Using Quantum ESPRESSO with PBE, the electron affinity, ionisation energy and minimum direct gap were calculated for 9 films with (111) faces, and the results are collected in the table below. For the relaxation of the crystal structures, PBEsol was used, a different method from the one behind these values.

```
crystal       crystal structure                              film  electron affinity (eV)  ionisation energy (eV)  minimum direct gap (eV)
Cs2SnI6(111)              Fm-3m                            20.0 Å                   5.415                   5.563                      0.1
Si3Br(111)                    –  9 Å, H-capped, Br at the surface                   4.414                   5.283                      1.5
Si3H(111)                     –   9 Å, H-capped, H at the surface                   3.710                   4.825                      1.8
Cu2O(111)                 Pn-3m                             9.8 Å                   4.179                   4.763                      0.6
Si(111)                 diamond                  15.7 Å, H-capped                   3.872                   4.759                      1.7
Ge(111)                 diamond                  16.4 Å, H-capped                   4.074                   4.376                      0.3
Na2Te(111)         antifluorite                             8.4 Å                   1.949                   4.149                      2.2
Ca2OsH6(111)              Fm-3m                             4.1 Å                   1.174                   3.720                      2.6
Mg2Ge(111)                    –           11 Å, Mg at the surface                   2.793                   3.302                      0.8
```

When the crystals are compared, those with a higher ionisation energy usually also show a larger electron affinity, though there may be exceptions. An exception is Si3H(111): its ionisation energy is higher than that of Ge(111) (4.825 eV against 4.376 eV), yet its electron affinity is smaller (3.710 eV against 4.074 eV). The highest ionisation energy is found for Cs2SnI6(111) and the lowest for Mg2Ge(111), with values of 5.563 eV and 3.302 eV.